Calculated mean nearest-neighbour distance and surface energy of films that contain aluminium

Here 11 films that contain aluminium are set side by side by their mean nearest-neighbour distance and surface energy. Every value was computed with PET-OMat-S using UPET.

```
crystal             crystal structure   film  mean nearest-neighbour distance (Å)  surface energy (J/m²)
Al2GaInTe3Se(010)                Immm  8.8 Å                                 2.85                   0.17
AlIn2Sb3(100)                   I-4m2  9.1 Å                                 2.78                   0.40
AlGaSbAs(11-20)                   R3m  4.2 Å                                 2.49                   0.44
Al3Ga2SbAs4(11-20)                R3m  8.3 Å                                 2.49                   0.56
AlInBAs3(100)                    Imm2  5.7 Å                                 2.33                   0.57
AlAs(10-10)                  wurtzite  7.0 Å                                 2.42                   0.62
AlGa2As3(11-20)                  P3m1  6.0 Å                                 2.47                   0.64
AlGa2N3(010)                     Imm2  4.7 Å                                 1.87                   1.82
AlB2N3(100)                     I-4m2  6.8 Å                                 1.59                   2.00
Al2GaInN4(100)                    I-4  9.1 Å                                 1.88                   2.39
V2AlC(10-10)                 P6_3/mmc  7.6 Å                                 2.16                   2.92
```

Al2GaInTe3Se(010) has the lowest surface energy in the table (0.17 J/m²), and V2AlC(10-10) the highest (2.92 J/m²). There is a general trend linking the two properties. Crystals whose mean nearest-neighbour distance is larger mostly have a surface energy that is lower.

Not every crystal follows suit. Although AlGa2As3(11-20) exceeds AlInBAs3(100) in mean nearest-neighbour distance, with 2.47 Å against 2.33 Å, its surface energy of 0.64 J/m² is higher than that of AlInBAs3(100), which is 0.57 J/m². A mean surface energy of 2.07 J/m² for the 3 crystals that contain nitrogen stands against 0.79 J/m² for all the others.